Here are 6 point defects in crystals that contain hydrogen with their gap between filled and empty levels and change in volume per atom. These values come from r2SCAN+rVV10 calculations run in the unnamed code.

```
crystal   crystal structure                                                              defect  gap between filled and empty levels (eV)  change in volume (%)
H4NF                 P6_3mc                                                             12.5% O                                       2.0                  0.27
SrHBr                P4/nmm                                           S-doped, cell of 48 atoms                                       0.9                 −0.31
MnNiHO3              Cmc2_1                                          Al-doped, cell of 24 atoms                                       1.6                 −1.28
LiH               rock salt                                          Mg-doped, cell of 54 atoms                                       0.0                  1.62
SrLiTiH6              F-43m                                          Cd-doped, cell of 36 atoms                                       0.0                  2.66
CuHClF                  R3m  Pb-doped, −1% biaxial strain in the (0001) plane, cell of 32 atoms                                       0.2                  2.44
```

Looking down the columns, crystals with a larger gap between filled and empty levels usually show a smaller change in volume per atom. For H4NF with 12.5% O and S-doped SrHBr, the gap between filled and empty levels is 2.0 eV and 0.9 eV, and the change in volume per atom is 0.27 % and −0.31 %. Here the crystal with the larger gap between filled and empty levels has the larger change in volume per atom, against the tendency.